Calculated mean nearest-neighbour distance, band gap and refractive index at 193 nm for crystals that contain silver

Values of mean nearest-neighbour distance, band gap and refractive index at 193 nm were calculated for 8 crystals that contain silver using r2SCAN in VASP and are tabulated here.

```
crystal              mean nearest-neighbour distance (Å)  band gap (eV)  refractive index at 193 nm
ScAl2Ag3O6 (C2/m)                                 1.9834          1.984                       1.153
GaCd2AgO4 (I-42m)                                 2.0067          0.000                       1.884
Sc2CuAgS4 (P222_1)                                2.4021          1.430                       1.918
Mg4GaInAg2S8 (Amm2)                               2.4070          2.443                       2.679
NbCo2Ag (P4/mmm)                                  2.6087          0.000                       1.339
TaAg3 (P4/mmm)                                    2.7741          0.000                       1.132
Ag3Au3Sn2 (Pmm2)                                  2.8716          0.000                       1.125
AgAuBi8 (C222)                                    2.9539          0.000                       0.796
```

The refractive index at 193 nm mostly decreases as the mean nearest-neighbour distance increases, with some exceptions. Compare Mg4GaInAg2S8 and ScAl2Ag3O6: the mean nearest-neighbour distance is 2.4070 Å for Mg4GaInAg2S8 and 1.9834 Å for ScAl2Ag3O6, so Mg4GaInAg2S8 has the larger mean nearest-neighbour distance. Its refractive index at 193 nm is nevertheless higher, at 2.679 against 1.153. Despite a similar mean nearest-neighbour distance of 2.4021 Å for Sc2CuAgS4 and 2.4070 Å for Mg4GaInAg2S8, the two differ in refractive index at 193 nm: 1.918 against 2.679. Mg4GaInAg2S8 shows the highest refractive index at 193 nm in the table (2.679). The lowest refractive index at 193 nm belongs to AgAuBi8 (0.796).